The table below lists the maximum atomic spin moment, formation energy and volume per atom of 10 crystals of three elements, as calculated with PBE in VASP 6.6.1. The mean atomic mass is included for reference. It is determined by the formula, not by the calculations.

| crystal | max. spin moment of an atom (μB) | formation energy (eV/atom) | volume per atom (Å³) | mean atomic mass (u) |
|---|---|---|---|---|
| CrFeNi2 (Pmmm) | 2.5 | 0.01 | 11.3 | 56.3 |
| MgMn6Ge6 (P6/mmm) | 2.1 | -0.15 | 14.3 | 60.7 |
| VOs3B4 (Cmcm) | 1.3 | -0.21 | 10.4 | 83.1 |
| BaNiSn4 (Pnma) | 0.0 | -0.30 | 28.6 | 111.8 |
| ZrGa6Fe6 (Immm) | 1.9 | -0.30 | 13.9 | 65.0 |
| CaGa3Co2 (Cmcm) | 0.0 | -0.37 | 16.5 | 61.2 |
| Ti6Al16Fe7 (Immm) | 1.1 | -0.37 | 14.3 | 38.3 |
| Hf2Cr3Ir (P6_3/mmc) | 0.0 | -0.38 | 15.2 | 117.5 |
| FeMo2B2 (Pmc2_1) | 1.8 | -0.45 | 10.5 | 53.9 |
| LuGa4Ni (Cmcm) | 0.0 | -0.49 | 16.9 | 85.4 |

Separating the 4 crystals that contain iron from the rest gives mean maximum atomic spin moments of 1.8 μB and 0.6 μB, respectively. The data indicate that maximum atomic spin moment and volume per atom tend to move in opposite directions. A larger maximum atomic spin moment is mostly accompanied by a smaller volume per atom. The tendency is not followed by MgMn6Ge6 and VOs3B4. Here MgMn6Ge6 has the larger maximum atomic spin moment, 2.1 μB compared with 1.3 μB, while its volume per atom of 14.3 Å³ is larger than the value of 10.4 Å³ for VOs3B4.

Volumes calculated with PBE tend to be slightly larger than measured ones, so the densities are slightly too low.